### Computed formation energy and band gap across crystals that contain oxygen

For each of 9 crystals that contain oxygen, the table gives the formation energy and band gap as calculated with r2SCAN in the unnamed code.

| crystal | structure | formation energy (eV/atom) | band gap (eV) |
|---|---|---|---|
| La3MgO | Pm-3m | −1.320 | 0.000 |
| TiIr2WO8 | Immm | −1.836 | 0.000 |
| HfTiSiSnO8 | I-4m2 | −2.791 | 3.058 |
| La2AlRuO6 | Fm-3m | −2.924 | 0.000 |
| Hf2VWO8 | Cmmm | −3.031 | 0.000 |
| Ba2CaWO6 | I4/m | −3.074 | 3.341 |
| ZrHf2SiO8 | R3m | −3.169 | 2.896 |
| KLaHf2O6 | Amm2 | −3.544 | 4.097 |
| ZrHfO4 | Cmmm | −3.722 | 4.201 |

Crystals that contain hafnium (5 in the table) average 2.850 eV in band gap, and the rest 0.835 eV. As a tendency, a larger band gap goes with a lower formation energy. For HfTiSiSnO8 and Hf2VWO8 the order is different: HfTiSiSnO8 has the larger band gap (3.058 eV versus 0.000 eV), while its formation energy (−2.791 eV/atom) is higher than that of Hf2VWO8 (−3.031 eV/atom).